Crystals that contain oxygen, with calculated effective electron mass and band gap

The table below gives effective electron mass and band gap for 10 crystals that contain oxygen, calculated with LDA using VASP 6.6.1. All crystal structures were first relaxed with r2SCAN, and the calculations were then done on those structures. Not every crystal here is known to be makeable. These calculations cannot show that, and some of the entries exist only on paper.

```
crystal     structure  electron mass (mₑ)  band gap (eV)
TiSi3O8          C2/m                 2.3            1.6
ScTaO4           P2_1                 2.0            3.1
ZrSi3O8          C2/m                 1.2            2.9
NbBiO4         Cmc2_1                 0.8            2.2
Ba2CaWO6         I4/m                 0.8            2.7
Ba3ZrTi2O9       Amm2                 0.7            2.1
Sc2Ge2O7         C2/c                 0.6            4.3
Sr2HfPbO6        I4/m                 0.4            2.4
Ga2Ge2O7         C2/c                 0.3            2.7
Zn4SiGeO8        P3m1                 0.3            1.9
```

Sorting by effective electron mass does not put the crystals in any recognisable order of band gap. On average, the band gap is 2.1 eV for the 3 crystals that contain silicon, and 2.8 eV for the rest. Of the crystals listed, Sc2Ge2O7 has the largest band gap (4.3 eV) and TiSi3O8 the smallest (1.6 eV).